### Data on crystals that contain germanium: volume per atom and minimum direct gap

The following data cover 8 crystals that contain germanium. Their volume per atom and minimum direct gap were calculated with PBEsol, using GPAW. Unlike the other values, the mean atomic mass is fixed by the formula and was not calculated.

| crystal | structure | volume per atom (Å³) | mean atomic mass (u) | minimum direct gap (eV) |
|---|---|---|---|---|
| Si2Ge3Sn | C222 | 23.541 | 65 | 0.289 |
| Si3GeSnC3 | C2 | 13.812 | 39 | 0.362 |
| Si5Ge6Sn | C2 | 22.449 | 58 | 0.484 |
| SiGe | Pmma | 21.445 | 50 | 0.496 |
| GeSe4C | C2/m | 26.066 | 67 | 0.579 |
| TiGeO4 | P-42_1m | 9.957 | 31 | 1.456 |
| Ti3GeO8 | P2/m | 10.176 | 29 | 1.588 |
| MgGeO3 | Cmcm | 9.209 | 29 | 2.775 |

There is a general tendency for a larger volume per atom to be accompanied by a higher mean atomic mass. Ti3GeO8 is an exception: its volume per atom is larger than that of TiGeO4 (10.176 Å³ against 9.957 Å³), yet its mean atomic mass is lower (29 u against 31 u). The mean volume per atom is 9.781 Å³ for the 3 crystals that contain oxygen and 21.463 Å³ for the remainder.